For 7 crystals of three elements, the table gives the density and volume per atom. The values come from calculations with PET-OMAD-S, carried out in UPET 0.3.1. Unlike the other columns, the mean atomic mass requires no calculation beyond the formula.

| crystal | structure | density (g/cm³) | volume per atom (Å³) | mean atomic mass (u) |
|---|---|---|---|---|
| MgZr3Si4 | Imm2 | 4.9 | 17.350 | 51 |
| NaSbSe2 | R-3m | 4.9 | 25.406 | 76 |
| AlWS4 | Cmmm | 5.1 | 18.569 | 57 |
| Ba3P2O8 | R-3m | 5.3 | 14.525 | 46 |
| Ti2SeS | Imm2 | 5.6 | 15.403 | 52 |
| Sn4Te3Se | C2/m | 6.5 | 29.752 | 117 |
| TlAgSe | Pnma | 9.3 | 23.403 | 130 |

The volume per atom is largest for Sn4Te3Se (29.752 Å³). It is smallest for Ba3P2O8 (14.525 Å³). The mean atomic mass and the volume per atom mostly rise together in this table. The tendency does not hold for Ti2SeS and MgZr3Si4. Although the mean atomic mass is higher for Ti2SeS, at 52 u compared with 51 u, its volume per atom of 15.403 Å³ is smaller than the 17.350 Å³ of MgZr3Si4. Averaged over the 4 crystals that contain selenium, the volume per atom is 23.491 Å³. For the remaining crystals the mean is 16.815 Å³.